Computed Young's modulus, maximum zone-centre phonon frequency without LO shift and minimum optical phonon frequency of selected crystals of space group Cmmm that contain germanium

Listed below are the Young's modulus, maximum zone-centre phonon frequency without LO shift and minimum optical phonon frequency of 9 crystals of space group Cmmm that contain germanium. All values were calculated at the MACE-MPA-0 level, with MACE used throughout.

```json
[
  {"crystal": "CuGe3Te4", "Young's modulus (GPa)": 57.7, "max. phonon at Γ, no LO shift (cm⁻¹)": 162.6, "min. optical phonon at Γ (cm⁻¹)": -47.6},
  {"crystal": "HfTaCo4Ge4", "Young's modulus (GPa)": 152.8, "max. phonon at Γ, no LO shift (cm⁻¹)": 341.1, "min. optical phonon at Γ (cm⁻¹)": -45.0},
  {"crystal": "MoSiGe", "Young's modulus (GPa)": 357.9, "max. phonon at Γ, no LO shift (cm⁻¹)": 370.9, "min. optical phonon at Γ (cm⁻¹)": 157.4},
  {"crystal": "NbGeO4", "Young's modulus (GPa)": 240.1, "max. phonon at Γ, no LO shift (cm⁻¹)": 609.1, "min. optical phonon at Γ (cm⁻¹)": 120.0},
  {"crystal": "GeTeO4", "Young's modulus (GPa)": 160.6, "max. phonon at Γ, no LO shift (cm⁻¹)": 617.1, "min. optical phonon at Γ (cm⁻¹)": -163.0},
  {"crystal": "ZrGeO4", "Young's modulus (GPa)": 248.4, "max. phonon at Γ, no LO shift (cm⁻¹)": 742.1, "min. optical phonon at Γ (cm⁻¹)": 134.6},
  {"crystal": "Hf2GeSnO8", "Young's modulus (GPa)": 250.3, "max. phonon at Γ, no LO shift (cm⁻¹)": 749.5, "min. optical phonon at Γ (cm⁻¹)": 86.4},
  {"crystal": "HfGeO4", "Young's modulus (GPa)": 265.4, "max. phonon at Γ, no LO shift (cm⁻¹)": 762.7, "min. optical phonon at Γ (cm⁻¹)": 134.4},
  {"crystal": "TiGeO4", "Young's modulus (GPa)": 279.2, "max. phonon at Γ, no LO shift (cm⁻¹)": 772.8, "min. optical phonon at Γ (cm⁻¹)": 107.6}
]
```

- The highest minimum optical phonon frequency in the table is found for MoSiGe (157.4 cm⁻¹), and the lowest for GeTeO4 (-163.0 cm⁻¹).
- A higher minimum optical phonon frequency is, in most cases, accompanied by a higher Young's modulus.
- ZrGeO4 goes against this: its minimum optical phonon frequency is higher than that of TiGeO4 (134.6 cm⁻¹ against 107.6 cm⁻¹), yet its Young's modulus is lower (248.4 GPa against 279.2 GPa).
- For NbGeO4 relative to Hf2GeSnO8, too, the tendency is not observed. With 120.0 cm⁻¹ against 86.4 cm⁻¹, the minimum optical phonon frequency of NbGeO4 is higher, whereas its Young's modulus of 240.1 GPa is lower than the value of 250.3 GPa found for Hf2GeSnO8.
- The series TiGeO4 107.6 cm⁻¹, ZrGeO4 134.6 cm⁻¹, HfGeO4 134.4 cm⁻¹, where one element is successively replaced by the one below it in the same group, shows no steady trend in the minimum optical phonon frequency.

For the tabulated phonon frequencies, a negative sign marks an imaginary value. A structure that shows one or more such values is not stable in its present form.